### Calculated lattice parameter a and formation energy of crystals with the Heusler structure

We calculated the lattice parameter a and formation energy of 13 crystals with the Heusler structure with SevenNet-l3i5 as implemented in SevenNet, and the values are collected in the table.

```
crystal  a (Å)  formation energy (eV/atom)
MgIr2Si   6.04                     -0.5341
Cr2GaCo   5.83                      0.0901
MgSc2Al   6.95                     -0.2742
TiAlNi2   5.89                     -0.6545
Zr2TiSi   4.71                     -0.2947
Li2TiAl   6.22                      0.0804
NbAlRu2   6.21                     -0.6513
TiTaFe2   6.03                     -0.3440
ZrAlCd2   6.90                     -0.0130
Zr2TiGe   4.81                     -0.3001
VNi2Si    5.70                     -0.3575
MgScAg2   6.78                     -0.2885
LuPd2Sn   6.72                     -0.8968
```

No clear relation between the lattice parameter a and the formation energy was found in this table.